### Comparison of formation energy, volume per atom and density across crystals of space group C2/m

The table lists the formation energy, volume per atom and density of 11 crystals of space group C2/m, calculated with r2SCAN+D3(BJ) in the unnamed plane-wave code. Mean atomic mass is determined by the formula and was not calculated.

| crystal | formation energy (eV/atom) | volume per atom (Å³) | density (g/cm³) | mean atomic mass (u) |
|---|---|---|---|---|
| In2Bi2Sb2Te9 | -0.260 | 33.1 | 6.82 | 135.97 |
| Sc2O3 | -3.833 | 11.9 | 3.85 | 27.58 |
| SiSn3O8 | -2.102 | 10.8 | 6.55 | 42.68 |
| Zr3TiNb2N6 | -1.718 | 11.1 | 7.37 | 49.28 |
| KHf2BiO6 | -2.722 | 17.9 | 6.49 | 70.11 |
| HfTaNb2S8 | -1.402 | 20.0 | 5.55 | 66.81 |
| ScAlN2 | -1.773 | 9.8 | 4.24 | 24.99 |
| BiI | -0.517 | 40.9 | 6.82 | 167.94 |
| YIn4N5 | -0.419 | 12.9 | 7.96 | 61.82 |
| Sn2SeS3 | -0.554 | 24.0 | 4.76 | 68.76 |
| LiAsBr4 | -1.051 | 26.4 | 4.21 | 66.91 |

A higher mean atomic mass generally goes with a larger volume per atom. An exception is KHf2BiO6. With a higher mean atomic mass than LiAsBr4 (70.11 u and 66.91 u), it has the smaller volume per atom (17.9 Å³ and 26.4 Å³). Crystals that contain bismuth, 3 in number, show a mean volume per atom of 30.6 Å³, while the others show 15.9 Å³.

Some of these crystals exist only on paper. Calculations of this kind do not show which of them can be made.